For 10 crystals of three elements, the mean nearest-neighbour distance and formation energy were calculated with PBE, using GPAW 26.7.0, and the results are collected in the following table. The mean atomic mass is not a result of the calculations but follows directly from the chemical formula.

<table>
<tr><th>crystal</th><th>structure</th><th>mean nearest-neighbour distance (Å)</th><th>mean atomic mass (u)</th><th>formation energy (eV/atom)</th></tr>
<tr><td>SiGe5N8</td><td>F-43m</td><td>1.9031</td><td>35.95</td><td>−0.0328</td></tr>
<tr><td>PbTiO3</td><td>P4mm</td><td>1.9915</td><td>60.61</td><td>−2.2976</td></tr>
<tr><td>Ta3NbC4</td><td>P4/mmm</td><td>2.2317</td><td>85.47</td><td>−0.6528</td></tr>
<tr><td>ZnSiAs2</td><td>I-42d</td><td>2.4163</td><td>60.83</td><td>−0.1939</td></tr>
<tr><td>Si3Ge3Sn2</td><td>Pm</td><td>2.4684</td><td>67.45</td><td>0.0962</td></tr>
<tr><td>Fe2Co3Ni</td><td>P3m1</td><td>2.4970</td><td>57.86</td><td>0.0404</td></tr>
<tr><td>CdPbAs2</td><td>P-4m2</td><td>2.6926</td><td>117.36</td><td>0.0067</td></tr>
<tr><td>Ge4SnPb3</td><td>Amm2</td><td>2.7384</td><td>128.85</td><td>0.1837</td></tr>
<tr><td>Lu2ScZn9</td><td>P-3m1</td><td>2.8951</td><td>81.94</td><td>−0.2129</td></tr>
<tr><td>La2AlCu</td><td>P4/mmm</td><td>3.2178</td><td>92.09</td><td>−0.2474</td></tr>
</table>

No clear relation between the mean nearest-neighbour distance and the formation energy can be seen in this table. At one end of the range lies Ge4SnPb3, whose formation energy of 0.1837 eV/atom is the highest in the table. At the other end lies PbTiO3, with −2.2976 eV/atom.